**Densities of states near the Fermi level computed for crystals that contain gallium**

8 crystals that contain gallium were calculated with PBE+D4 in CP2K 2026.2. The table gives their densities of states near the Fermi level. All geometries come from a prior relaxation with PBE. The mean atomic mass is derived from the composition alone, not from the calculations.

| crystal | structure | mean atomic mass (u) | DOS within 0.2 eV of the Fermi level (states/eV per atom) |
|---|---|---|---|
| Ga2In3Sb4N | R3m | 98 | 0.142 |
| LuGa3 | Cu3Au type | 96 | 0.377 |
| SrGa2In2 | Imm2 | 91 | 0.300 |
| Ba2GaAuO4 | P4/mmm | 76 | 0.148 |
| Sr2GaAuO4 | P4/mmm | 63 | 0.145 |
| Ga3As2N | P3m1 | 62 | 0.104 |
| Ca2GaAuO4 | P4/mmm | 51 | 0.147 |
| AlGaPN | R3m | 35 | 0.157 |

Sorting by mean atomic mass gives no recognizable pattern in density of states near the Fermi level. The series Ca2GaAuO4 0.147 states/eV per atom, Sr2GaAuO4 0.145 states/eV per atom, Ba2GaAuO4 0.148 states/eV per atom shows the density of states near the Fermi level going up and down along the group. Of all entries, LuGa3 reaches the highest density of states near the Fermi level (0.377 states/eV per atom), while Ga3As2N has the lowest (0.104 states/eV per atom). For the remaining entries the mean density of states near the Fermi level is 0.223 states/eV per atom, against 0.134 states/eV per atom for the 3 that contain nitrogen.